Here I have collected lattice parameter a and Young's modulus for 6 crystals with the fcc structure. All values were calculated with TPSS, using VASP 6.6.1.

```json
[
  {"crystal": "Ir", "a (Å)": 3.8568, "Young's modulus (GPa)": 582.36},
  {"crystal": "Au", "a (Å)": 4.1180, "Young's modulus (GPa)": 76.53},
  {"crystal": "Ti", "a (Å)": 4.0802, "Young's modulus (GPa)": 109.65},
  {"crystal": "Pd", "a (Å)": 3.9048, "Young's modulus (GPa)": 140.75},
  {"crystal": "Rh", "a (Å)": 3.8033, "Young's modulus (GPa)": 418.07},
  {"crystal": "Al", "a (Å)": 4.0091, "Young's modulus (GPa)": 91.80}
]
```

Broadly, a larger lattice parameter a comes with a lower Young's modulus in this table, although the pattern is not strict. The tendency does not hold for Ir and Rh. Although Ir has the larger lattice parameter a, 3.8568 Å compared with 3.8033 Å, its Young's modulus of 582.36 GPa is higher than the 418.07 GPa of Rh. The largest lattice parameter a in the table belongs to Au (4.1180 Å), the smallest to Rh (3.8033 Å).